**Comparing band gap and effective hole mass across crystals that contain selenium**

Here we look at 10 crystals that contain selenium. Their band gap and effective hole mass were calculated with PBEsol+SOC, using GPAW, and are given in the table. The structures we used were relaxed beforehand with a different method, PBEsol.

```
crystal        structure  band gap (eV)  hole mass (mₑ)
Mg2SeS              P3m1           2.62            0.63
Na2Se       antifluorite           1.90            0.69
BaSe           rock salt           1.64            0.40
MgSe           rock salt           1.63            0.33
MgScSe2I           I-4m2           1.62            1.15
Zn2SeS              P3m1           1.34            0.30
GeSe2              I-42d           1.29            0.35
MgCd3Se2S2          Cmm2           1.09            0.30
ZnCd3Se2S2          Cmm2           0.75            0.21
Cd2SeS              P3m1           0.54            0.19
```

When we compare the effective hole mass with the band gap, we see that a larger effective hole mass usually comes with a larger band gap. MgScSe2I and Mg2SeS depart from this pattern. The effective hole mass is larger for MgScSe2I (1.15 mₑ) than for Mg2SeS (0.63 mₑ), yet the band gap of MgScSe2I, at 1.62 eV, is smaller than the 2.62 eV found for Mg2SeS. The 3 crystals that contain cadmium have a mean effective hole mass of 0.23 mₑ, compared with 0.55 mₑ for the others. The effective hole mass ranges from 0.19 mₑ for Cd2SeS up to 1.15 mₑ for MgScSe2I.